## Calculated degree of spin polarisation near the Fermi level, net spin moment per atom and density of states near the Fermi level for crystals of space group Cmmm

Logged here are 7 crystals of space group Cmmm with their degree of spin polarisation near the Fermi level, net spin moment per atom and density of states near the Fermi level, computed at the r2SCAN level using GPAW. The crystal structures had been relaxed beforehand with PBEsol. The column of mean atomic mass comes from the chemical formula, not from the calculations.

| crystal | degree of spin polarisation (%) | net moment per atom (μB) | DOS within 0.2 eV of the Fermi level (states/eV per atom) | mean atomic mass (u) |
|---|---|---|---|---|
| MnPd5 | 15.17 | 0.90 | 0.8 | 97.8 |
| FeCo | 47.50 | 2.31 | 0.5 | 57.4 |
| MnPt5 | 19.77 | 0.84 | 0.8 | 171.7 |
| Mn2AlB2 | 49.64 | 0.18 | 0.3 | 31.7 |
| MnPt7 | 13.70 | 0.64 | 1.0 | 177.6 |
| TaMnGa2 | 6.46 | 0.79 | 0.4 | 93.8 |
| TiTaO4 | 71.42 | 0.13 | 0.4 | 48.8 |

Of the crystals listed, TiTaO4 has the highest degree of spin polarisation near the Fermi level, at 71.42 %, whilst TaMnGa2 has the lowest, at 6.46 %. Degree of spin polarisation near the Fermi level and mean atomic mass broadly run against each other here: a higher degree of spin polarisation near the Fermi level usually comes with a lower mean atomic mass. Compare MnPt5 and TaMnGa2. Although MnPt5 has the higher degree of spin polarisation near the Fermi level (19.77 %, with 6.46 % for TaMnGa2), its mean atomic mass is higher, at 171.7 u against 93.8 u.